Survey of band gap, ionisation energy and electron affinity across films with (110) faces that contain tellurium

This section reports calculated band gap, ionisation energy and electron affinity for 8 films with (110) faces that contain tellurium. All values come from LDA calculations carried out in GPAW. Note on method: the structures were relaxed with PBE ahead of, and independently of, the calculations reported here.

```
crystal,crystal structure,film,band gap (eV),ionisation energy (eV),electron affinity (eV)
Hg3TeS2(110),–,"7 Å, S at the surface",0.3,5.8,5.50
Si5Te2S8(110),–,"10 Å, Te at the surface",1.6,5.6,4.06
Hg3TeSe2(110),–,"7 Å, Se at the surface",0.5,5.6,5.11
CdTe(110),zinc blende,9.4 Å,1.2,5.5,4.31
ZnTe(110),zinc blende,10.9 Å,1.4,5.4,3.98
HgTe(110),–,"7 Å, Te at the surface",0.7,5.1,4.44
Pb5TeS4(110),C2/m,8.2 Å,1.0,4.9,3.87
Na2Te(110),antifluorite,7.8 Å,1.7,4.8,3.03
```

The highest ionisation energy in the table belongs to Hg3TeS2(110) (5.8 eV). The lowest ionisation energy belongs to Na2Te(110) (4.8 eV). There is a general tendency for the ionisation energy to be higher where the electron affinity is larger, although the pattern is not strict. One departure from the trend involves HgTe(110) and Si5Te2S8(110). The electron affinity is 4.44 eV for HgTe(110) and 4.06 eV for Si5Te2S8(110), whereas the ionisation energy is 5.1 eV and 5.6 eV respectively, so the ionisation energy of HgTe(110) is lower despite its larger electron affinity.